The table lists the band gaps of 9 crystals of space group Imm2, calculated with mBJ in VASP. Structures had been relaxed with PBEsol before these calculations. The formula alone determines the mean atomic mass given in the table.

```
crystal       mean atomic mass (u)  band gap (eV)
CdHg2Te3                    149.40          0.564
CdHg2Se3                    125.08          0.638
TaNbN2                       75.47          0.690
Mg2Hg3Te5                   128.84          1.124
CdHg2S3                     101.63          1.245
YScAlN3                      33.81          1.495
Sn2Pb4Sb2O13                 72.27          2.321
HfSiGeSnO8                   43.83          3.750
CaHfAl2O6                    36.85          5.726
```

Of all entries, CaHfAl2O6 has the largest band gap, at 5.726 eV, and CdHg2Te3 the smallest, at 0.564 eV. As a rule, a higher mean atomic mass goes with a smaller band gap, though not in every case. An exception: HfSiGeSnO8, with mean atomic mass 43.83 u, has a band gap of 3.750 eV, while YScAlN3, with mean atomic mass 33.81 u, has 1.495 eV. So HfSiGeSnO8 has the higher mean atomic mass, but its band gap is larger. The series CdHg2S3 1.245 eV, CdHg2Se3 0.638 eV, CdHg2Te3 0.564 eV changes one element down a group, and each step gives a fall in band gap. Mean band gap: 3.932 eV for the 3 crystals that contain oxygen, 0.959 eV for the rest.